# Crystals that contain oxygen, calculated band gaps

The band gaps given here for 10 crystals that contain oxygen come from HSE03 calculations in VASP. Before these calculations, each structure was relaxed with LDA. The mean atomic mass is not calculated but follows from the formula.

| crystal | structure | mean atomic mass (u) | band gap (eV) |
|---|---|---|---|
| Cu2O | Pn-3m | 47.7 | 1.96 |
| Sr2ZnMoO6 | Fm-3m | 43.3 | 3.22 |
| TiO2 | I4_1/amd | 26.6 | 3.35 |
| MgTiBi2O6 | R3 | 58.6 | 3.62 |
| Li2MnO3 | C2/m | 19.5 | 3.92 |
| MgHfBi2O6 | R3 | 71.7 | 4.02 |
| HfO2 | fluorite | 70.2 | 5.24 |
| ScTaO4 | P2/c | 48.3 | 5.64 |
| LuAlO3 | R-3 | 50.0 | 6.46 |
| SiO2 | P6_222 | 20.0 | 7.22 |

Of these crystals, SiO2 has the largest band gap, at 7.22 eV, and Cu2O the smallest band gap, at 1.96 eV. No clear link between mean atomic mass and band gap appears here. For Cu2O the mean atomic mass is 47.7 u and the band gap is 1.96 eV. For ScTaO4 they are 48.3 u and 5.64 eV, so only the band gap differs clearly.

Whether each of these crystals can be made is not settled by such calculations, and some are known only on paper.